Table of gap between filled and empty levels and change in volume per atom for point defects in crystals that contain oxygen

The table lists the gap between filled and empty levels and change in volume per atom of 10 point defects in crystals that contain oxygen, all calculated with r2SCAN+D3(BJ) in the unnamed code.

\begin{tabular}{lrrrr}
\hline
crystal & crystal structure & defect & gap between filled and empty levels (eV) & change in volume (\%) \\
\hline
Bi2O3 & P31c & 6.25\% Cd & 0.0 & -0.93 \\
LaGaSe2O & Pca2\_1 & Zn-doped, cell of 40 atoms & 0.0 & -0.58 \\
SnO2 & Pbcn & 12.5\% F & 0.0 & 6.10 \\
Ta2O5 & Cmmm & 10\% H & 0.0 & -0.34 \\
SiGeSn2O8 & Imm2 & In-doped, cell of 48 atoms & 0.0 & 0.76 \\
SrRu2O6 & P-31m & F-doped, cell of 27 atoms & 0.2 & 2.27 \\
HfSiO4 & I4\_1/amd & Rh-doped, cell of 48 atoms & 0.6 & -0.23 \\
ZrO2 & P2\_1/c & Au-doped, cell of 24 atoms & 0.8 & 0.31 \\
Zr3TiO8 & P-43m & Hf-doped, cell of 48 atoms & 4.0 & 0.70 \\
YTaO4 & C2/c & Nb-doped, cell of 24 atoms & 4.3 & 0.03 \\
\hline
\end{tabular}

The gap between filled and empty levels does not follow the change in volume per atom in any clear way within this set.